Computed density of states near the Fermi level and volume per atom for crystals of space group P-3m1

The table collects LDA results from VASP for the density of states near the Fermi level and volume per atom of 15 crystals of space group P-3m1.

```
crystal    DOS within 0.2 eV of the Fermi level (states/eV per atom)  volume per atom (Å³)
BaSi2                                                           0.37                  24.2
SrAl2Si2                                                        0.15                  21.7
Cd3SeS2                                                         0.20                  20.0
NiPd2Si6                                                        0.32                  14.7
Pd3Si2                                                          0.48                  14.5
ZnAu2SnO4                                                       0.64                  13.4
LiFeS2                                                          0.89                  13.3
Co2IrSi6                                                        0.33                  13.2
Al2Ni                                                           0.39                  13.2
Al3Co2                                                          0.76                  13.0
CoPd                                                            0.82                  12.3
Zr2HfN3                                                         0.30                  11.5
Zr2NbN3                                                         0.35                  11.2
Zr2RuN3                                                         0.32                  10.7
HfNbN2                                                          0.29                  10.7
```

The 4 crystals that contain nitrogen have a mean volume per atom of 11.0 Å³, and the others one of 15.8 Å³. We find no clear connection between the density of states near the Fermi level and the volume per atom of these crystals.

Because LDA usually gives slightly smaller volumes than measured, the densities it yields are slightly too high.